**Minimum direct gap, elastic constant C12, formation energy and transverse speed of sound of crystals that contain barium**

The table lists minimum direct gap, elastic constant C12, formation energy and transverse speed of sound for 12 crystals that contain barium. All values were calculated at the LDA level with SIESTA 5.4.2.

| crystal | minimum direct gap (eV) | C12 (GPa) | formation energy (eV/atom) | transverse speed of sound (km/s) |
|---|---|---|---|---|
| BaAg2S2 (P-3m1) | 1.0 | 54.97 | −1.07 | 1.89 |
| BaSrW2O8 (I-4) | 4.4 | 78.98 | −3.06 | 2.13 |
| K2BaS2 (P-3m1) | 2.9 | 25.70 | −1.74 | 2.29 |
| BaSrH4 (P4/mmm) | 0.6 | 18.36 | −0.71 | 2.50 |
| BaNa2S2 (P-3m1) | 3.0 | 25.99 | −1.74 | 2.70 |
| BaLi2S2 (P-3m1) | 2.9 | 21.58 | −1.86 | 2.94 |
| KBa2BrO6 (Fm-3m) | 1.4 | 41.68 | −1.85 | 2.96 |
| Ba2LiBrO6 (Fm-3m) | 0.2 | 81.34 | −1.93 | 3.20 |
| Ba2NaBrO6 (Fm-3m) | 0.5 | 60.44 | −1.90 | 3.30 |
| Ba2CaMoO6 (Fm-3m) | 2.1 | 66.40 | −3.22 | 3.60 |
| Ba2ZrSnO6 (P4/mmm) | 2.5 | 85.80 | −3.24 | 3.93 |
| BaSiO3 (cubic perovskite) | 1.8 | 156.22 | −3.07 | 4.74 |

A higher formation energy mostly goes with a lower elastic constant C12. The tendency does not hold for BaAg2S2 compared with BaLi2S2. Although BaAg2S2 has the higher formation energy (−1.07 eV/atom, against −1.86 eV/atom for BaLi2S2), its elastic constant C12 of 54.97 GPa is higher than the 21.58 GPa of BaLi2S2. Elastic constant C12 ranges from 18.36 GPa for BaSrH4 to 156.22 GPa for BaSiO3. Similar formation energy does not imply similar elastic constant C12: BaSrW2O8 has −3.06 eV/atom and 78.98 GPa, BaSiO3 has −3.07 eV/atom and 156.22 GPa.